Calculated Debye temperature and band gap, crystals that contain boron

Below are Debye temperature and band gap for 10 crystals that contain boron. All numbers come from our own LDA calculations in Quantum ESPRESSO.

```
crystal   structure  elastic Debye temperature (K)  band gap (eV)
Ga2BP3         P3m1                         532.08          0.681
AlB2SbP2       P3m1                         576.91          0.221
GaBP2         P-4m2                         628.60          0.174
InBN2         P-4m2                         666.28          0.909
InB2N3         P3m1                         744.68          0.546
Hf2VB6         R-3m                         790.40          0.000
Hf3TiB8      P6/mmm                         800.26          0.000
LaB6          Pm-3m                         821.94          0.000
ZrB2         P6/mmm                         958.28          0.000
Sc2ZrB6        R-3m                        1069.47          0.000
```

Sc2ZrB6 has the highest Debye temperature in the table, at 1069.47 K, and Ga2BP3 the lowest, at 532.08 K. The table shows the Debye temperature mostly running against the band gap: larger band gap, lower Debye temperature. Not every pair follows the pattern. For InBN2 and AlB2SbP2, the band gaps are 0.909 eV and 0.221 eV, so InBN2 has the larger band gap, yet the Debye temperatures are 666.28 K and 576.91 K, and the Debye temperature of InBN2 is the higher one. We split the table: 3 crystals contain phosphorus and average 579.20 K for the Debye temperature, the remaining ones 835.90 K.